Calculated minimum direct gap, surface energy and electron affinity of films with (001) faces

Calculations with PBEsol in SIESTA 5.4.2 gave the minimum direct gap, surface energy and electron affinity of the 12 films with (001) faces in this table.

\begin{tabular}{lrrrrr}
\hline
crystal & crystal structure & film & minimum direct gap (eV) & surface energy (J/m²) & electron affinity (eV) \\
\hline
NaF(001) & rock salt & 13.9 Å & 6.1 & 0.339 & 0.6 \\
BaSe(001) & rock salt & 6.6 Å & 2.4 & 0.374 & 1.5 \\
PbF2(001) & P4\_12\_12 & 12.1 Å & 4.1 & 0.393 & 2.3 \\
Ba2TiO4(001) & I4/mmm & 20.2 Å & 1.9 & 0.523 & 1.1 \\
ZnP2(001) & P4\_12\_12 & 13.8 Å & 1.8 & 0.658 & 3.3 \\
LaNbO4(001) & I4\_1/a & 5.9 Å & 4.0 & 0.755 & 2.6 \\
ZnO(001) & rock salt & 8.5 Å & 2.4 & 1.021 & 4.1 \\
LuNbO4(001) & P2/c & 5.2 Å & 3.9 & 1.065 & 3.3 \\
LiGaO2(001) & I4\_1/amd & 8.5 Å & 1.8 & 1.285 & 4.4 \\
TaAlO4(001) & P2/c & 7.3 Å & 2.9 & 1.836 & 3.7 \\
SiGeO4(001) & P2\_1/c & 7.0 Å & 2.8 & 1.935 & 4.2 \\
SiO2(001) & P4\_32\_12 & 5.3 Å & 3.5 & 2.074 & 4.2 \\
\hline
\end{tabular}

Crystals with a higher surface energy mostly have a larger electron affinity. SiGeO4(001) and LiGaO2(001) go against it. Although the surface energy of SiGeO4(001) (1.935 J/m²) is higher than that of LiGaO2(001) (1.285 J/m²), its electron affinity (4.2 eV) is smaller than the 4.4 eV of LiGaO2(001). At 2.074 J/m², the surface energy of SiO2(001) is the highest. At 0.339 J/m², that of NaF(001) is the lowest.